Calculated minimum direct gap and mean nearest-neighbour distance of sheets that contain molybdenum

For this exercise, the minimum direct gap and mean nearest-neighbour distance of 11 sheets that contain molybdenum were calculated with PBE, using VASP 6.6.1, and collected in the table below.

```
crystal       minimum direct gap (eV)  mean nearest-neighbour distance (Å)
HfNb2MoSe4S4                      0.2                                2.516
Re2MoSeS5                         0.5                                2.393
MoSnS4                            0.3                                2.459
Ta2MoSeS5                         0.2                                2.458
HfRe2MoSe4S4                      0.8                                2.458
Hg2MoO4                           2.3                                1.920
Mo2TeSeS2                         1.4                                2.493
WMoO4                             1.7                                2.041
W2Mo2Se3S5                        1.6                                2.444
ReMoS4                            0.6                                2.397
ZrMo2O8                           3.3                                1.793
```

When the crystals were compared by mean nearest-neighbour distance and by minimum direct gap, a larger mean nearest-neighbour distance was mostly matched by a smaller minimum direct gap. Comparing Mo2TeSeS2 with Re2MoSeS5 gave a counterexample. The mean nearest-neighbour distance of Mo2TeSeS2, 2.493 Å, was larger than that of Re2MoSeS5, 2.393 Å, whereas its minimum direct gap, 1.4 eV, was larger than the 0.5 eV found for Re2MoSeS5. Of all entries, HfNb2MoSe4S4 had the largest mean nearest-neighbour distance (2.516 Å) and ZrMo2O8 the smallest mean nearest-neighbour distance (1.793 Å). With a mean nearest-neighbour distance of 2.458 Å, Ta2MoSeS5 was close to W2Mo2Se3S5 at 2.444 Å. Their minimum direct gaps, however, were clearly apart, at 0.2 eV and 1.6 eV.